The mean nearest-neighbour distance, density of states near the Fermi level and surface energy in the following table were computed in GPAW 26.7.0 with PBEsol, for 8 films that contain titanium.

| crystal | crystal structure | film | mean nearest-neighbour distance (Å) | DOS within 0.2 eV of the Fermi level (states/eV per atom) | surface energy (J/m²) |
|---|---|---|---|---|---|
| MgTi(110) | CsCl type | 11.8 Å | 2.837 | 1.519 | 1.414 |
| TiAl(110) | Pmmm | 9.5 Å | 2.733 | 1.145 | 1.588 |
| Ti2Sn(11-20) | P6_3/mmc | 7.0 Å | 2.757 | 1.321 | 1.602 |
| TiCu(11-20) | WC type | 4.0 Å | 2.570 | 1.265 | 1.769 |
| TiSiGe(010) | Fdd2 | 8.6 Å | 2.571 | 0.886 | 1.963 |
| HfTiSi2(100) | Pmn2_1 | 5.5 Å | 2.481 | 0.534 | 2.111 |
| Ti2AlMo(110) | Heusler | 8.9 Å | 2.647 | 1.030 | 2.252 |
| TiMo(010) | Cmmm | 9.2 Å | 2.645 | 1.133 | 2.388 |

The lowest surface energy belongs to MgTi(110), at 1.414 J/m². The highest belongs to TiMo(010), at 2.388 J/m². Crystals with a higher density of states near the Fermi level mostly have a lower surface energy.

Compare TiMo(010) and TiSiGe(010): the density of states near the Fermi level is higher for TiMo(010) (1.133 states/eV per atom, against 0.886 states/eV per atom), but the surface energy is higher (2.388 J/m², against 1.963 J/m²). TiAl(110) and TiMo(010) are a useful pair here: almost the same density of states near the Fermi level (1.145 states/eV per atom versus 1.133 states/eV per atom), but a clearly different surface energy (1.588 J/m² versus 2.388 J/m²).